Crystals that contain aluminium: computed mean nearest-neighbour distance and minimum direct gap

The table lists the mean nearest-neighbour distance and minimum direct gap of 9 crystals that contain aluminium, which we calculate with PW91 in ABINIT.

| crystal | mean nearest-neighbour distance (Å) | minimum direct gap (eV) |
|---|---|---|
| ScAl2GaN4 (P3m1) | 1.94 | 2.83 |
| Al3AsP2 (P3m1) | 2.40 | 2.35 |
| NbAlO4 (P-4m2) | 1.91 | 2.20 |
| YAl2GaN4 (P3m1) | 1.96 | 2.18 |
| GaAlP2 (P-4m2) | 2.38 | 1.75 |
| Sc2AlN3 (Immm) | 2.14 | 1.64 |
| Al4AsP3 (Amm2) | 2.39 | 1.50 |
| Al2GaInN4 (P3m1) | 1.95 | 1.09 |
| AlIn2N3 (Immm) | 2.18 | 0.95 |

ScAl2GaN4 gives the largest minimum direct gap, 2.83 eV. At the other end, AlIn2N3 gives 0.95 eV. For these crystals, knowing the minimum direct gap tells us little about the mean nearest-neighbour distance.